## Summary of effective hole mass and formation energy for crystals that contain aluminium

For 18 crystals that contain aluminium, the effective hole mass and formation energy were calculated with PBE in SIESTA. The results are given in the following table.

```
crystal        structure  hole mass (mₑ)  formation energy (eV/atom)
Al3GaO6               Cm            3.92                      -2.729
Sc4Al2InN7            Cm            0.52                      -1.549
YAl2InN4              Pm            1.32                      -1.117
Al8As5P3              Cm            0.27                      -0.558
Sc2AlBiO6             R3            2.76                      -2.727
CsAlH4            Cmc2_1            0.91                      -0.276
ScAl2GaSiO8           Cm            2.55                      -2.682
AlGa2N3               Cm            0.71                      -0.903
Sc2AlGaO6             R3            1.66                      -2.942
YScAl2O6            P3m1            1.29                      -2.953
Al5Sb2P3              Cm            0.31                      -0.405
Cs2AlInBr4Cl2     I4/mmm            0.80                      -1.747
MgAl2Se4          spinel            0.66                      -1.021
LiAlO2          P4_12_12            2.55                      -2.684
Al2AsP            P2_1/m            0.26                      -0.289
Al3As2P             Imm2            0.26                      -0.550
GaAlAs2            P-4m2            0.14                      -0.437
Y2AlGaO6             R-3            1.04                      -3.015
```

At 3.92 mₑ, the effective hole mass of Al3GaO6 is the largest in this set. That of GaAlAs2, at 0.14 mₑ, is the smallest. The data indicate that formation energy and effective hole mass tend to move in opposite directions. A higher formation energy is mostly accompanied by a smaller effective hole mass.

The tendency is not followed by CsAlH4 and Al8As5P3. Here CsAlH4 has the higher formation energy, -0.276 eV/atom compared with -0.558 eV/atom, while its effective hole mass of 0.91 mₑ is larger than the value of 0.27 mₑ for Al8As5P3. The 7 crystals that contain oxygen have a mean effective hole mass of 2.25 mₑ, compared with 0.56 mₑ for the remaining crystals.